Crystals that contain lutetium: band gap and mean nearest-neighbour distance

The table lists the band gap and mean nearest-neighbour distance of 10 crystals that contain lutetium, calculated with WC in SIESTA. The column for mean atomic mass is derived from the formula rather than from the calculations. The band gaps given here come from WC, which usually gives smaller values than measurement.

```json
[
  {"crystal": "LuAuSn", "structure": "half-Heusler", "mean atomic mass (u)": 163.5, "band gap (eV)": 0.0, "mean nearest-neighbour distance (Å)": 2.8446},
  {"crystal": "LuYBi2O6", "structure": "P3m1", "mean atomic mass (u)": 77.8, "band gap (eV)": 1.8, "mean nearest-neighbour distance (Å)": 2.3030},
  {"crystal": "LuH2", "structure": "fluorite", "mean atomic mass (u)": 59.0, "band gap (eV)": 0.0, "mean nearest-neighbour distance (Å)": 2.1441},
  {"crystal": "Lu2Ga3In3", "structure": "Pmm2", "mean atomic mass (u)": 112.9, "band gap (eV)": 0.0, "mean nearest-neighbour distance (Å)": 2.9850},
  {"crystal": "LuGaO3", "structure": "C2/m", "mean atomic mass (u)": 58.5, "band gap (eV)": 3.0, "mean nearest-neighbour distance (Å)": 2.0034},
  {"crystal": "LuBO3", "structure": "R-3c", "mean atomic mass (u)": 46.8, "band gap (eV)": 5.0, "mean nearest-neighbour distance (Å)": 1.5567},
  {"crystal": "LuScO3", "structure": "P3m1", "mean atomic mass (u)": 53.6, "band gap (eV)": 3.6, "mean nearest-neighbour distance (Å)": 2.1465},
  {"crystal": "Lu2Zn3In3", "structure": "Pmm2", "mean atomic mass (u)": 111.3, "band gap (eV)": 0.0, "mean nearest-neighbour distance (Å)": 2.8552},
  {"crystal": "LuScO3", "structure": "C2/m", "mean atomic mass (u)": 53.6, "band gap (eV)": 3.8, "mean nearest-neighbour distance (Å)": 2.0695},
  {"crystal": "LuMg2", "structure": "P6_3/mmc", "mean atomic mass (u)": 74.5, "band gap (eV)": 0.0, "mean nearest-neighbour distance (Å)": 3.2263}
]
```

As a rule, a larger mean nearest-neighbour distance goes with a smaller band gap, though the pattern is not strict. LuYBi2O6 and LuH2 go against this tendency. The mean nearest-neighbour distance of LuYBi2O6 is larger (2.3030 Å against 2.1441 Å), while its band gap is larger: 1.8 eV against 0.0 eV. The largest mean nearest-neighbour distance in the table belongs to LuMg2 (3.2263 Å), the smallest to LuBO3 (1.5567 Å). For LuH2 the mean nearest-neighbour distance is 2.1441 Å and for LuScO3 (P3m1) it is 2.1465 Å, almost the same. Their band gap, at 0.0 eV and 3.6 eV, is clearly different.